Distance to the site's neighbours and change in volume per atom of tantalum-doped crystals

Below are the distance to the site's neighbours and change in volume per atom of 9 tantalum-doped crystals. They were calculated with UPET 0.3.1, using PET-OMAD-S.

```
crystal    crystal structure                      defect  mean distance to neighbours (Å)  change in volume (%)
Li2IrReO6                 R3  Ta-doped, cell of 40 atoms                           1.9665                 1.002
Ba2MgWO6               Fm-3m  Ta-doped, cell of 40 atoms                           1.9914                 0.538
NbSiC2                P6_3mc  Ta-doped, cell of 32 atoms                           2.0682                 0.038
Sc2C               CdI2 type  Ta-doped, cell of 27 atoms                           2.0861                −2.195
Nb2PC               P6_3/mmc  Ta-doped, cell of 32 atoms                           2.1923                −0.028
WC                   WC type  Ta-doped, cell of 36 atoms                           2.2234                 0.455
TiNbSi2                 Immm  Ta-doped, cell of 32 atoms                           2.7811                −0.013
Hf                       hcp  Ta-doped, cell of 36 atoms                           3.0916                −0.554
Zr6In2Co               P-62m  Ta-doped, cell of 27 atoms                           3.1344                −1.070
```

The largest distance to the site's neighbours was found for Ta-doped Zr6In2Co, at 3.1344 Å. The smallest distance to the site's neighbours belonged to Ta-doped Li2IrReO6, at 1.9665 Å. As a tendency, the change in volume per atom was smaller for crystals with a larger distance to the site's neighbours.

Ta-doped TiNbSi2 was an exception when compared with Ta-doped Sc2C. Its distance to the site's neighbours was larger, 2.7811 Å against 2.0861 Å, and yet its change in volume per atom was larger, −0.013 % against −2.195 %. Ta-doped NbSiC2 and Ta-doped Sc2C had nearly the same distance to the site's neighbours (2.0682 Å and 2.0861 Å), but their change in volume per atom differed clearly (0.038 % against −2.195 %).